# Calculated effective electron mass and band gap of crystals that contain tin

We report the effective electron mass and band gap of 7 crystals that contain tin. The values were obtained from WC calculations in Quantum ESPRESSO. The crystal structures had been relaxed beforehand with a different method, PBE. The calculations do not provide the mean atomic mass. It is obtained from the formula of each crystal.

\begin{tabular}{lrrrr}
\hline
crystal & structure & electron mass (mₑ) & band gap (eV) & mean atomic mass (u) \\
\hline
Ba2TiSnO6 & Fm-3m & 0.462 & 2.65 & 53.72 \\
HfSi2SnO8 & I-4m2 & 0.407 & 2.51 & 40.11 \\
Ca2ZrSnO6 & P4/mmm & 0.316 & 2.48 & 38.61 \\
Ba2TiSnO6 & Amm2 & 0.417 & 1.82 & 53.72 \\
Ge5SnN8 & F-43m & 0.143 & 1.30 & 42.42 \\
SiGeSn2O8 & Cmm2 & 0.206 & 1.06 & 38.84 \\
Mg2ZrSnO6 & P4/mmm & 0.245 & 0.66 & 35.45 \\
\hline
\end{tabular}

There is a tendency for the band gap to be larger where the effective electron mass is larger. Mg2ZrSnO6 and Ge5SnN8 run against this tendency. Mg2ZrSnO6 has the larger effective electron mass of the two (0.245 mₑ against 0.143 mₑ), yet its band gap is smaller (0.66 eV against 1.30 eV). Ba2TiSnO6 (Fm-3m) shows the largest band gap, 2.65 eV. At the other end, Mg2ZrSnO6 has the smallest band gap, 0.66 eV.